Densities of crystals that contain molybdenum

Collected here are 10 crystals that contain molybdenum together with their densities, as calculated in CP2K with PBE. The mean atomic mass listed here follows from the formula and is not an outcome of the calculations.

| crystal | structure | density (g/cm³) | mean atomic mass (u) |
|---|---|---|---|
| Sr3Mo2O7 | I4/mmm | 5.64 | 47.2 |
| Hf4Mo2BN | P-3m1 | 12.10 | 116.3 |
| Mo2N | I4_1/amd | 9.42 | 68.6 |
| TaNbMoC2 | R3m | 10.45 | 78.8 |
| HfNi2MoSi8 | P2/m | 5.64 | 51.4 |
| TaMoN | P4/nmm | 13.00 | 97.0 |
| TiRu6Mo | P-6m2 | 10.91 | 93.8 |
| CaZrMoO6 | P312 | 4.30 | 35.9 |
| TiMoSeS | P3m1 | 6.69 | 63.7 |
| MoN | P6_3mc | 9.01 | 55.0 |

The density ranges from 4.30 g/cm³ for CaZrMoO6 up to 13.00 g/cm³ for TaMoN. Crystals with a higher density tend to have a higher mean atomic mass as well. Not every pair fits, however. Compared with Hf4Mo2BN, TaMoN has the higher density, 13.00 g/cm³ against 12.10 g/cm³, and still its mean atomic mass of 97.0 u is lower than the 116.3 u of Hf4Mo2BN. That Hf4Mo2BN is less dense than TaMoN despite its heavier atoms is explained by its larger volume per atom, 15.970 Å³ compared with 12.383 Å³. Because density equals the mean atomic mass over the volume per atom, the extra room wins. Since PBE usually overestimates volumes a little, the densities obtained with it are usually slightly too low. Calculations of this kind do not tell us whether all of these crystals can actually be made, and some of them exist only on paper.